### Band gaps for a set of crystals of three elements

For 17 crystals of three elements, we calculated the band gaps with PBE0@PBE in GPAW 26.7.0, and the results are collected in the table below. The crystal structures used here had previously been relaxed with PBEsol. The mean atomic mass is not a calculated quantity but follows directly from the chemical formula.

| crystal | band gap (eV) | mean atomic mass (u) |
|---|---|---|
| NaO3F (P2_13) | 6.2 | 18.00 |
| SnC3O8 (C2) | 5.6 | 23.56 |
| ZrSi2O6 (C2) | 7.8 | 27.04 |
| AlGaO3 (R32) | 6.6 | 28.94 |
| ZrSiO4 (F-43m) | 7.2 | 30.55 |
| MgZn2O3 (C2) | 4.0 | 33.84 |
| LiGaS2 (R3m) | 2.5 | 35.20 |
| RbLiS (P4/nmm) | 4.7 | 41.49 |
| RbNbO3 (cubic perovskite) | 4.0 | 45.27 |
| ZnSnO3 (R-3) | 4.0 | 46.42 |
| KZnAs (P6_3/mmc) | 1.9 | 59.80 |
| Zn5HgS6 (P3m1) | 2.7 | 59.99 |
| YAlSe3 (Imma) | 2.1 | 70.56 |
| In4Br3N3 (Cm) | 0.7 | 74.10 |
| MgZn3Te4 (I-42m) | 3.0 | 91.36 |
| Cd2PI (R3m) | 1.5 | 95.67 |
| ZrHf3Se8 (Pmm2) | 1.7 | 104.87 |

Among the crystals listed, the largest band gap is found for ZrSi2O6, at 7.8 eV, while In4Br3N3 has the smallest, at 0.7 eV. Crystals with a larger band gap tend to have a lower mean atomic mass. For MgZn3Te4 and KZnAs, the trend does not hold: the band gap is 3.0 eV for MgZn3Te4 and 1.9 eV for KZnAs, whereas the mean atomic mass is 91.36 u and 59.80 u, respectively, so the mean atomic mass of MgZn3Te4 is higher. For the 8 entries that contain oxygen, the mean band gap is 5.7 eV, against 2.3 eV for the others.